# Results for crystals that contain platinum: Poisson's ratio and Debye temperature

We calculate the Poisson's ratio and Debye temperature of 9 crystals that contain platinum with MACE-MPA-0, using MACE, and collect the values in the table below.

```
crystal              Poisson's ratio  elastic Debye temperature (K)
Mn2Cu4PtSnS8 (Amm2)             0.39                          232.0
La2Zn3Pt3 (Amm2)                0.36                          179.8
Ga2Pd5Pt (I4/mmm)               0.35                          277.0
PdPt3Si8 (C2/m)                 0.34                          364.9
PdPt3Si4 (Pmc2_1)               0.34                          329.3
NiPtSiGe (Pmn2_1)               0.33                          316.5
LaInPt (P-62m)                  0.32                          211.0
PtIrSi2 (P2_1/m)                0.31                          367.5
PdPt3BiSb7 (R3)                 0.30                          227.8
```

The Debye temperature is highest for PtIrSi2, at 367.5 K, and lowest for La2Zn3Pt3, at 179.8 K. The table shows no clear relation between the Debye temperature and the Poisson's ratio. A close match in Debye temperature, 232.0 K for Mn2Cu4PtSnS8 and 227.8 K for PdPt3BiSb7, comes here with a clear gap in Poisson's ratio, 0.39 against 0.30. Of the crystals in the table, 4 contain silicon. Their mean Debye temperature is 344.6 K, that of the others 225.5 K.